## The Poisson's ratio, Debye temperature and minimum optical phonon frequency of crystals of space group R-3m

We calculated the Poisson's ratio, Debye temperature and minimum optical phonon frequency of 13 crystals of space group R-3m. The calculations used SevenNet-l3i5+D3(BJ) and were run in SevenNet.

| crystal | Poisson's ratio | elastic Debye temperature (K) | min. optical phonon at Γ (cm⁻¹) |
|---|---|---|---|
| Si5PbN8 | 0.21 | 830.0 | 123.2 |
| ZrSi5N8 | 0.24 | 981.4 | 143.1 |
| Mg4ZnO5 | 0.24 | 737.1 | 108.2 |
| Sc4InN5 | 0.25 | 704.1 | 98.7 |
| Sc4AlN5 | 0.25 | 815.6 | 120.3 |
| HfSi5N8 | 0.25 | 896.5 | 129.0 |
| Sc5Al3N8 | 0.27 | 804.9 | 78.3 |
| Sc3Zn2AlO8 | 0.30 | 600.2 | 114.5 |
| CsNaI2O8 | 0.30 | 163.6 | 42.6 |
| Zn2AlIn3O8 | 0.32 | 466.3 | 71.4 |
| Zr3Hf2O10 | 0.32 | 524.8 | 65.0 |
| ScAuO2 | 0.39 | 285.3 | 101.4 |
| NaN3 | 0.40 | 271.6 | 145.7 |

In general, a higher Poisson's ratio goes with a lower Debye temperature. HfSi5N8 and Mg4ZnO5 go against this. HfSi5N8 has a higher Poisson's ratio (0.25 against 0.24), yet its Debye temperature is higher (896.5 K against 737.1 K). Of the crystals in the table, 3 contain silicon. They average 0.23 in Poisson's ratio. The remaining crystals average 0.30.